Below you'll find the density and volume per atom of 19 crystals of space group I-4m2. Everything was calculated in SevenNet 0.13.0 at the SevenNet-l3i5 level. The mean atomic mass follows directly from the chemical formula, so no calculation was needed for it.

```
crystal	mean atomic mass (u)	density (g/cm³)	volume per atom (Å³)
SmGa3Pt	110.9	9.7	19.045
BaAgRhAs2	99.6	7.4	22.402
LaTaO4	64.0	6.5	16.465
KScAg4O4	58.0	5.9	16.332
AlIn2Bi2P	117.6	5.8	33.437
SiSn	73.4	5.5	22.043
ZnCd2Te3	112.2	5.5	34.025
Cd5Te4Se	115.1	5.5	35.021
Ga3B2N5	30.1	5.4	9.177
In3Sb2As	110.5	5.4	34.173
Zn3Te2Se	88.4	5.3	27.515
La2Ti3ZnO10	40.4	5.3	12.675
In5As4P	90.5	5.2	29.026
GeBiSbS4	75.9	5.2	24.380
Al2InN3	35.1	4.8	12.258
YNbO4	41.0	4.5	15.257
Y2AsPO8	34.3	4.4	13.012
TiSi	38.0	4.0	15.762
Mg5Te2S3	47.3	2.9	27.208
```

The range of volume per atom runs from 9.177 Å³ for Ga3B2N5 up to 35.021 Å³ for Cd5Te4Se. There's a general trend here: the higher the mean atomic mass, the larger the volume per atom, more or less. It doesn't hold for SmGa3Pt compared with Zn3Te2Se. Its mean atomic mass is higher (110.9 u against 88.4 u), yet its volume per atom, at 19.045 Å³, is smaller than that of Zn3Te2Se, at 27.515 Å³.